### The band gap, electron affinity and ionisation energy of films with (0001) faces from calculations

For 9 films with (0001) faces, we compute the band gap, electron affinity and ionisation energy with HSE06@PBE, using GPAW, and collect the results in the table below. We first relax all structures with PBE and then carry out the calculations on them.

```
crystal         crystal structure                    film  band gap (eV)  electron affinity (eV)  ionisation energy (eV)
SiO2(0001)                 P3_221                   9.2 Å          5.497                     4.3                   9.766
AlN(0001)                P6_3/mmc                  10.4 Å          4.452                     1.8                   6.203
MgGeO3(0001)                  R-3                   4.6 Å          4.834                     1.6                   6.408
Rh4Ir2S9(0001)                  –  8 Å, Ir at the surface          0.536                     5.2                   5.732
GaP(0001)                    R-3m                   6.4 Å          2.509                     2.8                   5.319
In2S3(0001)                  R-3c                   8.9 Å          2.648                     4.8                   7.483
Al2O3(0001)                  R-3c                  13.1 Å          6.437                     1.4                   7.839
SnO2(0001)                 P3_221                  12.8 Å          2.975                     5.8                   8.794
Si(0001)                 P6_3/mmc         6.4 Å, H-capped          1.846                     3.3                   5.116
```

The highest ionisation energy we find is that of SiO2(0001), 9.766 eV, and the lowest ionisation energy is that of Si(0001), 5.116 eV. Most crystals follow one pattern here: the larger the band gap, the higher the ionisation energy.

AlN(0001) does not follow this trend. Its band gap is larger than that of In2S3(0001) (4.452 eV against 2.648 eV), but its ionisation energy is lower (6.203 eV against 7.483 eV). We find a further exception in MgGeO3(0001) and SnO2(0001). Although MgGeO3(0001) has the larger band gap (4.834 eV for MgGeO3(0001), 2.975 eV for SnO2(0001)), its ionisation energy of 6.408 eV is lower than the 8.794 eV of SnO2(0001). Taking the 4 crystals that contain oxygen as one group, we obtain a mean ionisation energy of 8.202 eV. The other crystals give 5.971 eV.